**Crystals that contain nitrogen: band gaps**

The band gaps shown below were not measured but calculated, with PBE in Quantum ESPRESSO, for 13 crystals that contain nitrogen. The mean atomic mass is listed only for comparison, since it can be found from the formula without any calculation.

```json
[
  {"crystal": "Hf2TiNbN4 (P2/m)", "mean atomic mass (u)": 69, "band gap (eV)": 0.00},
  {"crystal": "AlRuN (P4/nmm)", "mean atomic mass (u)": 47, "band gap (eV)": 0.00},
  {"crystal": "Hf2TiN3 (P-3m1)", "mean atomic mass (u)": 74, "band gap (eV)": 0.00},
  {"crystal": "AgSe3N (R3c)", "mean atomic mass (u)": 72, "band gap (eV)": 0.00},
  {"crystal": "TaW5N6 (P3m1)", "mean atomic mass (u)": 99, "band gap (eV)": 0.00},
  {"crystal": "V2CN (R-3m)", "mean atomic mass (u)": 32, "band gap (eV)": 0.00},
  {"crystal": "AlGa2In2N5 (Imm2)", "mean atomic mass (u)": 47, "band gap (eV)": 0.59},
  {"crystal": "MgAl2N2 (R-3m)", "mean atomic mass (u)": 21, "band gap (eV)": 0.73},
  {"crystal": "Al3In2B3N8 (Pm)", "mean atomic mass (u)": 28, "band gap (eV)": 0.90},
  {"crystal": "Al2Ga2P3N (Fmm2)", "mean atomic mass (u)": 38, "band gap (eV)": 1.12},
  {"crystal": "ZrSi3Ge2N8 (C2/m)", "mean atomic mass (u)": 31, "band gap (eV)": 1.19},
  {"crystal": "Sc2AlGaN4 (Pmm2)", "mean atomic mass (u)": 30, "band gap (eV)": 1.42},
  {"crystal": "ScAl2InN4 (P2/m)", "mean atomic mass (u)": 34, "band gap (eV)": 1.89}
]
```

The band gap and the mean atomic mass generally move in opposite directions here: where the band gap is larger, the mean atomic mass is usually lower. The comparison of ScAl2InN4 with MgAl2N2 goes against the trend. Although ScAl2InN4 has the larger band gap of the two, 1.89 eV rather than 0.73 eV, its mean atomic mass is higher: 34 u against 21 u. If we separate the crystals that contain aluminium from the others, we find a mean band gap of 0.95 eV for these 7 and 0.20 eV for the remaining ones. Keep in mind that PBE tends to give band gaps that are smaller than those found in measurements.